## Table of band gaps for crystals of space group C2/m

The table lists the band gaps of 9 crystals of space group C2/m, calculated with revPBE in FLEUR. Before these calculations, all structures had been relaxed with PBE. Unlike the other columns, the mean atomic mass follows directly from each formula.

| crystal | mean atomic mass (u) | band gap (eV) |
|---|---|---|
| Ni2WMo2 | 98.6 | 0.000 |
| Ni2Cu3 | 61.6 | 0.000 |
| Sr2TaSnO6 | 57.1 | 0.000 |
| CoNiRu2Si8 | 45.4 | 0.000 |
| Sc5InN6 | 35.3 | 0.697 |
| Zr2TiSiO8 | 32.2 | 1.526 |
| Sc5GaN6 | 31.5 | 0.414 |
| LiNbO3 | 29.6 | 3.658 |
| Sc5AlN6 | 28.0 | 0.243 |

A larger band gap is, as a rule, accompanied by a lower mean atomic mass. Zr2TiSiO8 departs from this pattern relative to Sc5AlN6. Its band gap is larger, 1.526 eV against 0.243 eV, while its mean atomic mass is higher, 32.2 u against 28.0 u. Replacing one element with the next heavier one of its group raises the band gap each time: Sc5AlN6 0.243 eV, Sc5GaN6 0.414 eV, Sc5InN6 0.697 eV. Of the crystals, 3 contain oxygen. Their mean band gap is 1.728 eV, compared with 0.226 eV for the remainder.

Measured band gaps are usually larger than those calculated with revPBE. The calculations do not settle which of these crystals can actually be made. Some of them exist only on paper.